# Bulk modulus, shear modulus and effective hole mass of crystals of three elements, a worked exercise

We begin with a table of 16 crystals of three elements, giving the bulk modulus, shear modulus and effective hole mass of each as calculated with PBE+D3(BJ) in the program Quantum ESPRESSO.

| crystal | structure | bulk modulus (GPa) | shear modulus (GPa) | hole mass (mₑ) |
|---|---|---|---|---|
| SnPbBr6 | R3 | 12 | 5 | 1.6 |
| SbAsI6 | R3 | 13 | 8 | 0.9 |
| CdHgI4 | P-4m2 | 14 | 6 | 0.5 |
| Sn2I3Br | P3m1 | 15 | 7 | 1.1 |
| Au2BrCl | I-4m2 | 19 | 3 | 0.4 |
| MgZnCl4 | P2/m | 25 | 12 | 1.4 |
| Zn2BrCl3 | P3m1 | 25 | 12 | 0.8 |
| In4SeS3 | P3m1 | 29 | 16 | 0.2 |
| GaInS2 | P-3m1 | 32 | 19 | 0.3 |
| Al2SeS | R3m | 32 | 20 | 0.5 |
| BiTeF | P6_3mc | 34 | 9 | 0.4 |
| Sn3Se4S2 | R3 | 36 | 21 | 0.6 |
| SnSeS | P3m1 | 36 | 22 | 0.7 |
| BiBrO | P4/nmm | 39 | 25 | 1.0 |
| LaTeCl | P6_3mc | 43 | 17 | 1.5 |
| BiClO | P4/nmm | 59 | 31 | 1.2 |

The effective hole mass is largest for SnPbBr6 (1.6 mₑ) and smallest for In4SeS3 (0.2 mₑ). No clear tendency links the effective hole masses to the shear moduli of these crystals.